# Results for point defects in crystals that contain indium: change in volume per atom and distance to the site's neighbours

The table lists the change in volume per atom and distance to the site's neighbours of 12 point defects in crystals that contain indium, as calculated at the PBEsol level with the unnamed code.

| crystal | crystal structure | defect | change in volume (%) | mean distance to neighbours (Å) |
|---|---|---|---|---|
| In2Pt | antifluorite | Co-doped, cell of 24 atoms | -1.372 | 2.6535 |
| Sc6InCd | P-6m2 | Ta-doped, cell of 24 atoms | -1.494 | 3.0802 |
| CuInS2 | I-42d | 25% Cd | 6.462 | 2.5235 |
| In2SnBi2 | C2/m | Mg-doped, cell of 30 atoms | -0.413 | 3.0475 |
| AlIn3N4 | P-43m | Fe-doped, cell of 32 atoms | 0.602 | 1.9583 |
| InAs | I-4m2 | P-doped, −3% biaxial strain in the (001) plane, cell of 32 atoms | -0.440 | 2.5447 |
| Al3InAs3P | Pm | Ga-doped, cell of 32 atoms | -0.029 | 2.4398 |
| InCuO2 | R-3m | Zn-doped, cell of 28 atoms | -2.333 | 2.1282 |
| In2O3 | R-3c | Bi-doped, cell of 40 atoms | 1.672 | 2.3255 |
| ZnIn2SnAs4 | I-42m | P-doped, cell of 32 atoms | -0.680 | 2.5137 |
| InCuSe2 | I-42d | 25% Sb | 2.321 | 2.7710 |
| InP | wurtzite | Na-doped, cell of 36 atoms | 0.738 | 2.6851 |

Within this table, the change in volume per atom shows no recognisable trend with the distance to the site's neighbours. The extremes of the distance to the site's neighbours are given by Ta-doped Sc6InCd with 3.0802 Å at the upper end and by Fe-doped AlIn3N4 with 1.9583 Å at the lower end. Although CuInS2 with 25% Cd and P-doped ZnIn2SnAs4 have almost equal distances to the site's neighbours (2.5235 Å and 2.5137 Å), a clear difference in the change in volume per atom is found, with 6.462 % against -0.680 %.